**Table of effective electron mass and minimum direct gap for crystals of three elements**

For 9 crystals of three elements, the effective electron mass and minimum direct gap were calculated with MS2, using VASP, and are given in the following table. Before these calculations, the structures were relaxed with PBEsol. The column of mean atomic masses does not derive from the calculations. It follows from the composition given by the formula.

<table>
<tr><th>crystal</th><th>structure</th><th>mean atomic mass (u)</th><th>electron mass (mₑ)</th><th>minimum direct gap (eV)</th></tr>
<tr><td>MoTe2O9</td><td>Cmmm</td><td>41</td><td>0.362</td><td>1.705</td></tr>
<tr><td>SnSiO4</td><td>P6_3mc</td><td>35</td><td>0.484</td><td>3.375</td></tr>
<tr><td>GaCuCl4</td><td>Cmmm</td><td>46</td><td>0.496</td><td>0.362</td></tr>
<tr><td>Si3SnO8</td><td>C2</td><td>28</td><td>0.725</td><td>3.924</td></tr>
<tr><td>Lu2Ti2O7</td><td>Fd-3m</td><td>51</td><td>0.930</td><td>3.040</td></tr>
<tr><td>Sc2Ti2O7</td><td>Fd-3m</td><td>27</td><td>1.099</td><td>2.713</td></tr>
<tr><td>TlTcO4</td><td>I4_1/a</td><td>61</td><td>1.177</td><td>2.315</td></tr>
<tr><td>MgCO3</td><td>R-3c</td><td>17</td><td>1.198</td><td>6.128</td></tr>
<tr><td>TiSiO4</td><td>P6_3mc</td><td>23</td><td>2.977</td><td>4.493</td></tr>
</table>

Crystals with a higher mean atomic mass tend to have a smaller minimum direct gap. An exception is SnSiO4 compared with Sc2Ti2O7. Although SnSiO4 has the higher mean atomic mass, 35 u against 27 u, its minimum direct gap of 3.375 eV is larger than the 2.713 eV of Sc2Ti2O7. The minimum direct gap ranges from 0.362 eV for GaCuCl4 to 6.128 eV for MgCO3.